**Table of volume per atom and density for crystals of two elements**

The values in this table are calculated volume per atom and density for 10 crystals of two elements, obtained with PBEsol+D4 as implemented in the unnamed code. The mean atomic mass is taken from the formula rather than from the calculations.

```
crystal  structure  mean atomic mass (u)  volume per atom (Å³)  density (g/cm³)
MgB2        P6/mmm                  15.3                   9.3              2.7
TiB2        P6/mmm                  23.2                   8.2              4.7
CuF2        P2_1/c                  33.8                  11.2              5.0
HfB2        P6/mmm                  66.7                   9.6             11.5
IrO2          Pa-3                  74.7                   9.5             13.1
MgTe      wurtzite                  76.0                  32.7              3.9
InSe           R3m                  96.9                  28.0              5.8
TaN          P-62m                  97.5                  11.1             14.6
NaBi        P4/mmm                 116.0                  27.0              7.1
FePt        P4/mmm                 125.5                  13.2             15.7
```

The volume per atom is largest for MgTe (32.7 Å³) and smallest for TiB2 (8.2 Å³). Crystals with a larger volume per atom mostly have a higher mean atomic mass as well. MgTe departs from this pattern relative to FePt. Its volume per atom is larger, 32.7 Å³ against 13.2 Å³, while its mean atomic mass is lower, 76.0 u against 125.5 u. CuF2 compared with IrO2 gives a second exception. Its volume per atom is larger (11.2 Å³ against 9.5 Å³), and its mean atomic mass is nevertheless lower (33.8 u against 74.7 u). Although their volumes per atom are close (11.2 Å³ for CuF2, 11.1 Å³ for TaN), the mean atomic mass of CuF2 is 33.8 u and that of TaN is 97.5 u. Splitting the table gives a mean volume per atom of 9.0 Å³ for the 3 crystals that contain boron and 19.0 Å³ for all others.